### Computed ionisation energy, surface energy, electron affinity and minimum direct gap for a set of films with (100) faces

This section collects the ionisation energy, surface energy, electron affinity and minimum direct gap of 11 films with (100) faces. Every value was obtained from r2SCAN calculations carried out in the unnamed plane-wave code.

<table>
<tr><th>crystal</th><th>crystal structure</th><th>film</th><th>ionisation energy (eV)</th><th>surface energy (J/m²)</th><th>electron affinity (eV)</th><th>minimum direct gap (eV)</th></tr>
<tr><td>Sn2Te5(100)</td><td>C2/m</td><td>11.7 Å</td><td>4.8</td><td>0.078</td><td>3.8</td><td>0.997</td></tr>
<tr><td>Cd3Hg2SeS4(100)</td><td>I-4m2</td><td>6.3 Å</td><td>5.6</td><td>0.387</td><td>4.3</td><td>1.318</td></tr>
<tr><td>Cd3SeS2(100)</td><td>Imm2</td><td>10.4 Å</td><td>6.1</td><td>0.427</td><td>4.2</td><td>1.873</td></tr>
<tr><td>Cd5Se4S(100)</td><td>Imm2</td><td>4.3 Å</td><td>6.0</td><td>0.324</td><td>3.7</td><td>2.322</td></tr>
<tr><td>KAuS(100)</td><td>Cmcm</td><td>15.7 Å</td><td>4.5</td><td>0.233</td><td>2.1</td><td>2.397</td></tr>
<tr><td>Zn4CdTe4Se(100)</td><td>Imm2</td><td>4.3 Å</td><td>5.7</td><td>0.264</td><td>3.0</td><td>2.715</td></tr>
<tr><td>Na4MgTe2Cl2(100)</td><td>I4/mmm</td><td>5.9 Å</td><td>4.9</td><td>0.122</td><td>2.2</td><td>2.844</td></tr>
<tr><td>TeO2(100)</td><td>P2_12_12_1</td><td>10.7 Å</td><td>6.9</td><td>0.610</td><td>3.7</td><td>3.263</td></tr>
<tr><td>MgTaNbO6(100)</td><td>P-42_1m</td><td>4.7 Å</td><td>8.3</td><td>1.117</td><td>4.7</td><td>3.597</td></tr>
<tr><td>ZrHf3O8(100)</td><td>Cmmm</td><td>6.8 Å</td><td>7.7</td><td>0.957</td><td>3.2</td><td>4.561</td></tr>
<tr><td>ThHfSi2O8(100)</td><td>I-4m2</td><td>6.9 Å</td><td>7.3</td><td>0.906</td><td>2.7</td><td>4.751</td></tr>
</table>

Of the crystals listed, MgTaNbO6(100) has the highest surface energy (1.117 J/m²), while the lowest surface energy belongs to Sn2Te5(100) (0.078 J/m²). Sorting the crystals by ionisation energy reveals a general tendency for the surface energy to be higher where the ionisation energy is higher. A counterexample is provided by Sn2Te5(100), whose ionisation energy of 4.8 eV is higher than the 4.5 eV of KAuS(100), while its surface energy of 0.078 J/m² is lower than that of KAuS(100), which is 0.233 J/m². Averaged over the 4 crystals that contain oxygen, the surface energy is 0.897 J/m², compared with 0.262 J/m² for the others.